The table below collects the effective hole mass and band gap of 6 crystals of space group P6_3/mmc, all of which were calculated at the r2SCAN level with VASP 6.6.1.

| crystal | hole mass (mₑ) | band gap (eV) |
|---|---|---|
| BaPdS3 | 0.744 | 0.33 |
| AlInCd2O5 | 2.039 | 0.73 |
| AlBiO3 | 1.213 | 1.75 |
| NaTaO2 | 0.661 | 1.84 |
| Ba3Ta2SnO9 | 0.927 | 2.42 |
| YGaO3 | 1.196 | 3.22 |

Knowing the band gap of a crystal in this set says little about its effective hole mass, since the two vary without any evident pattern. At one end of the range of band gaps stands YGaO3 with 3.22 eV, at the other BaPdS3 with 0.33 eV.